# Point defects in crystals that contain sodium compared by density of states near the Fermi level and change in volume per atom

Values for density of states near the Fermi level and change in volume per atom of 10 point defects in crystals that contain sodium come from r2SCAN calculations run in VASP.

| crystal | crystal structure | defect | DOS within 0.4 eV of the Fermi level (states/eV per atom) | change in volume (%) |
|---|---|---|---|---|
| Na2TiCuS4 | P-6m2 | 25% Cl | 0.31 | 2.14 |
| Na3In2Ag | Fd-3m | Cd-doped, cell of 24 atoms | 0.33 | 1.68 |
| NaZnSb | P4/nmm | Cu-doped, cell of 24 atoms | 0.16 | -1.53 |
| Na3N | P6/mmm | 12.5% O | 0.08 | -0.47 |
| Na2LiF4 | spinel | 12.5% In | 1.18 | -0.01 |
| Na5In3O4 | Pmm2 | 16.7% Pb | 0.10 | 3.11 |
| NaCu2 | cubic Laves | Li-doped, cell of 24 atoms | 0.27 | 1.72 |
| Na2CdPb | F-43m | Bi-doped, cell of 32 atoms | 0.22 | 2.81 |
| NaAlSi | P4/nmm | 12.5% Mg | 0.15 | -1.84 |
| NaCu4S4 | P-3m1 | 6.25% Cl | 0.36 | 1.42 |

At 1.18 states/eV per atom, the density of states near the Fermi level of Na2LiF4 with 12.5% In is the highest here. The density of states near the Fermi level of Na3N with 12.5% O, 0.08 states/eV per atom, is the lowest. There is no clear relation between the density of states near the Fermi level and the change in volume per atom in this table.